**Band gap and ionisation energy for films that contain tellurium**

For 11 films that contain tellurium, the table reports band gap and ionisation energy. All entries come from HISS calculations run in the unnamed code. Before the calculations, each structure was relaxed with HSE06.

```
crystal            crystal structure    film  band gap (eV)  ionisation energy (eV)
Sn2Te5(100)                     C2/m   5.8 Å           1.72                   5.158
Pb5Te3Se2(11-20)                R-3m   8.9 Å           1.61                   5.219
TeO2(100)                 P2_12_12_1  10.7 Å           4.51                   7.862
In2GeTe(110)                   I-42d   4.5 Å           1.96                   5.498
ZnTe(11-20)                   P6_422   5.0 Å           2.10                   5.594
Ag2GeTeS2(100)                  Imm2   6.2 Å           1.69                   6.080
Mg2CdHgTe4(11-20)               P3m1   6.9 Å           2.82                   6.156
Ga2GeTe(110)                   I-42d  12.6 Å           1.32                   5.149
Sc2TeS2(010)                    Immm  10.1 Å           2.51                   6.260
Ga2In2Te5S(010)                   Cm   8.3 Å           2.35                   6.192
MgHgTe2(110)                   I-42d  11.4 Å           2.39                   6.068
```

As a rule, though not always, the entries with a larger band gap also show a higher ionisation energy. Consider In2GeTe(110) and Ag2GeTeS2(100). Although the band gap of In2GeTe(110) is larger (1.96 eV against 1.69 eV), its ionisation energy is lower: 5.498 eV against 6.080 eV. At 7.862 eV, the ionisation energy of TeO2(100) is the highest listed. Ga2GeTe(110) sits at the other end with 5.149 eV.